VASP 6.6.1 was used with r2SCAN to calculate the density, c-axis phonon-limited electron mobility at 300 K and phonon-limited hole mobility at 300 K of 10 crystals of three elements. The table gives the results. For the mobility, the bands were fitted to HSE06 in VASP, and the electron–phonon couplings come from a GGA in Quantum ESPRESSO.

| crystal | structure | density (g/cm³) | c-axis phonon-limited electron mobility at 300 K (cm²/(V s)) | hole mobility at 300 K (cm²/(V s)) |
|---|---|---|---|---|
| AlSiP | P3m1 | 2.3 | 569.63 | 137.71 |
| Al2CS | I-42d | 2.7 | 325.11 | 53.46 |
| AlB2N3 | P3m1 | 3.4 | 459.78 | 40.72 |
| Mg2TeS | R-3m | 4.0 | 156.82 | 68.75 |
| Al2BAs3 | P3m1 | 4.0 | 662.86 | 448.21 |
| SrCa2Se3 | P-3m1 | 4.0 | 60.66 | 34.33 |
| Sr2CaTe3 | P-3m1 | 4.6 | 70.08 | 52.06 |
| BeGeN2 | I-42d | 4.9 | 712.49 | 119.98 |
| AlIn2Sb3 | P3m1 | 5.2 | 15802.83 | 902.02 |
| Hf2N2O | I4/mmm | 7.8 | 2.46 | 75.06 |

AlIn2Sb3 has the highest phonon-limited hole mobility at 300 K in the table, at 902.02 cm²/(V s). SrCa2Se3 has the lowest, at 34.33 cm²/(V s). In most pairs of crystals, the one with the higher phonon-limited hole mobility at 300 K also has the higher c-axis phonon-limited electron mobility at 300 K. Hf2N2O is an exception. Its phonon-limited hole mobility at 300 K is higher than that of AlB2N3, 75.06 cm²/(V s) against 40.72 cm²/(V s). Yet its c-axis phonon-limited electron mobility at 300 K is lower, 2.46 cm²/(V s) against 459.78 cm²/(V s). 5 crystals in the table contain aluminium. Their mean phonon-limited hole mobility at 300 K is 316.42 cm²/(V s). The others average 70.04 cm²/(V s).